**Computed band gap and lattice parameter a of crystals of space group P-43m that contain tin**

For 6 crystals of space group P-43m that contain tin, PBEsol calculations in ABINIT 10.8.3 yield the band gap and lattice parameter a shown in the table. The calculations do not produce the mean atomic mass. The formula determines it.

| crystal | band gap (eV) | mean atomic mass (u) | a (Å) |
|---|---|---|---|
| SiSn3C4 | 1.63 | 54.0 | 4.857 |
| Mg4Cu4Sn3Sb | 0.00 | 69.1 | 6.150 |
| Mg4Cu4SnSb3 | 0.00 | 69.6 | 6.154 |
| SiGe4Sn3 | 0.00 | 84.3 | 5.970 |
| HfTi3Ni4Sn4 | 0.45 | 86.0 | 5.922 |
| Hf3TiNi4Sn4 | 0.43 | 107.7 | 6.007 |

- In general, where the lattice parameter a is larger, the band gap is smaller.
- The trend fails for Hf3TiNi4Sn4 against SiGe4Sn3: Hf3TiNi4Sn4 leads in lattice parameter a (6.007 Å against 5.970 Å), but its band gap is larger (0.43 eV against 0.00 eV).
- The lattice parameter a ranges from 4.857 Å for SiSn3C4 up to 6.154 Å for Mg4Cu4SnSb3.